# Fermi velocity and density of states near the Fermi level of crystals that contain nickel

Below are Fermi velocity and density of states near the Fermi level for 6 crystals that contain nickel. These are calculated values, obtained with RPBE in the unnamed code. All structures had first been relaxed using PBE.

| crystal | structure | mean Fermi velocity (×10⁵ m/s) | DOS within 0.2 eV of the Fermi level (states/eV per atom) |
|---|---|---|---|
| FeCoNi | P3m1 | 2.477 | 1.20 |
| NiPtTe2 | P-3m1 | 5.061 | 0.65 |
| NiPtW2 | C2/m | 4.447 | 0.88 |
| NiAu | R-3m | 2.943 | 1.26 |
| Fe2NiPt | C2/m | 3.165 | 0.85 |
| NiPtRu2 | C2/m | 2.987 | 1.50 |

For NiPtRu2 the density of states near the Fermi level is 1.50 states/eV per atom, the highest value here. For NiPtTe2 it is 0.65 states/eV per atom, the lowest value. In most cases, the crystal with the higher density of states near the Fermi level has the lower Fermi velocity. Compare NiPtRu2 with FeCoNi. The density of states near the Fermi level is 1.50 states/eV per atom for NiPtRu2 and 1.20 states/eV per atom for FeCoNi. The Fermi velocity is 2.987 ×10⁵ m/s for NiPtRu2 and 2.477 ×10⁵ m/s for FeCoNi, so NiPtRu2 has the higher Fermi velocity despite its higher density of states near the Fermi level.